**The electron affinity, minimum direct gap and ionisation energy of films that contain phosphorus**

The following table summarises calculated electron affinity, minimum direct gap and ionisation energy for 12 films that contain phosphorus, obtained with r2SCAN in GPAW 26.7.0. The crystal structures were not relaxed with the method used for the properties but, in a preceding step, with PBEsol.

```
crystal           crystal structure    film  electron affinity (eV)  minimum direct gap (eV)  ionisation energy (eV)
GaIn2P3(100)                  I-4m2   4.0 Å                   3.732                      1.8                   5.546
AlTlAsP(11-20)                 P3m1  10.3 Å                   4.284                      1.0                   5.142
SrCaPBr(110)                 P4/mmm   6.1 Å                   2.348                      1.3                   3.647
Al2GaAsP2(11-20)               P3m1   3.9 Å                   3.684                      2.5                   6.008
AlGa2As2P(100)                I-4m2   5.9 Å                   4.973                      0.9                   5.466
AlP(10-10)                 wurtzite  13.4 Å                   3.879                      2.3                   5.960
AlGa2AsP2(11-20)               P3m1   3.9 Å                   3.685                      2.4                   5.869
GaInAsP(11-20)                 P3m1   8.1 Å                   3.721                      1.8                   5.451
InP(110)                zinc blende  12.5 Å                   3.933                      1.5                   5.416
BP(10-10)                  wurtzite   8.3 Å                   4.416                      2.0                   5.278
AlGaSbP(11-20)                 P3m1   6.1 Å                   4.626                      1.0                   5.253
GaIn4P5(100)                   Imm2   4.1 Å                   3.617                      2.0                   5.631
```

Of the crystals listed, Al2GaAsP2(11-20) has the largest minimum direct gap (2.5 eV), while the smallest minimum direct gap belongs to AlGa2As2P(100) (0.9 eV). The minimum direct gap and the ionisation energy broadly rise together. Where the minimum direct gap is larger, the ionisation energy is usually higher too. A counterexample is provided by SrCaPBr(110), whose minimum direct gap of 1.3 eV is larger than the 0.9 eV of AlGa2As2P(100), while its ionisation energy of 3.647 eV is lower than that of AlGa2As2P(100), which is 5.466 eV.